### Point defects in crystals that contain gallium: maximum gap near the Fermi level and change in volume per atom

The table below lists maximum gap near the Fermi level and change in volume per atom for 10 point defects in crystals that contain gallium, calculated with PBEsol in VASP.

```
crystal    crystal structure                                                                defect  max. gap near the Fermi level (eV)  change in volume (%)
Ga2InAs2P               Imm2                                                                 25% S                                 0.2                  0.86
Sc3GaN4                 Pmmm                                                               6.25% O                                 0.6                 -0.33
Ga3InP4                  R3m                                            Te-doped, cell of 32 atoms                                 0.8                  2.84
AlGaCu2O4              P-3m1  Sn-doped, −1.2% biaxial strain in the (0001) plane, cell of 32 atoms                                 0.9                  2.09
AlGaAsP                 P3m1                                            In-doped, cell of 32 atoms                                 1.0                  1.45
Ga3AlN4                 P3m1                                                               12.5% C                                 1.0                  1.80
Zn3AlGaO6                R3m                                            Si-doped, cell of 44 atoms                                 1.2                 -0.82
GaAlP2                 P-4m2                                            Zn-doped, cell of 32 atoms                                 1.4                 -0.23
ScGaN2                  R-3m                                                                25% Ca                                 1.5                  2.91
ZnGa2S4                  I-4                                            Cd-doped, cell of 35 atoms                                 2.3                  1.76
```

Of all entries, ScGaN2 with 25% Ca shows the largest change in volume per atom (2.91 %) and Si-doped Zn3AlGaO6 the smallest (-0.82 %). Across these crystals, the change in volume per atom does not follow the maximum gap near the Fermi level in any obvious way.